Calculated elastic constant C12, shear modulus, mean nearest-neighbour distance and formation energy of crystals of two elements

Calculated values of elastic constant C12, shear modulus, mean nearest-neighbour distance and formation energy are given below for 13 crystals of two elements. All were obtained with PET-OMat-S using UPET.

| crystal | C12 (GPa) | shear modulus (GPa) | mean nearest-neighbour distance (Å) | formation energy (eV/atom) |
|---|---|---|---|---|
| GaRu3 (I4/mmm) | 242.13 | 67 | 2.6500 | 0.02 |
| BSb (wurtzite) | 45.41 | 83 | 2.2799 | 0.39 |
| GeSn (zinc blende) | 31.29 | 27 | 2.6907 | 0.03 |
| HfPd5 (F-43m) | 131.02 | 57 | 2.7412 | -0.39 |
| PrTl3 (Cu3Au type) | 38.35 | 14 | 3.4435 | -0.35 |
| LiAg2 (P-3m1) | 49.14 | 19 | 2.7661 | -0.13 |
| InMo7 (Im-3m) | 176.29 | 77 | 2.7661 | 0.22 |
| AuBi (NiAs type) | 74.55 | 6 | 2.9329 | -0.04 |
| Ag5Sn (R32) | 67.48 | 21 | 2.9577 | -0.02 |
| ThOs2 (cubic Laves) | 197.81 | 19 | 2.8909 | -0.26 |
| TaGa3 (I4/mmm) | 120.97 | 74 | 2.7014 | -0.16 |
| ThBi2 (P4/nmm) | 66.80 | 24 | 3.2763 | -0.50 |
| CaPd2 (cubic Laves) | 73.87 | 36 | 2.8939 | -0.71 |

Crystals with a larger mean nearest-neighbour distance tend to have a lower shear modulus. Against this trend, the shear modulus of InMo7 (77 GPa) is higher than that of GeSn (27 GPa), even though the mean nearest-neighbour distance of InMo7 (2.7661 Å) is larger than that of GeSn (2.6907 Å). ThBi2 and LiAg2 also depart from the tendency. Although a larger mean nearest-neighbour distance is found for ThBi2 (3.2763 Å against 2.7661 Å), its shear modulus is higher, with 24 GPa against 19 GPa for LiAg2. The mean nearest-neighbour distance of GaRu3 (2.6500 Å) is nearly the same as that of GeSn (2.6907 Å), but the shear modulus differs clearly: 67 GPa against 27 GPa.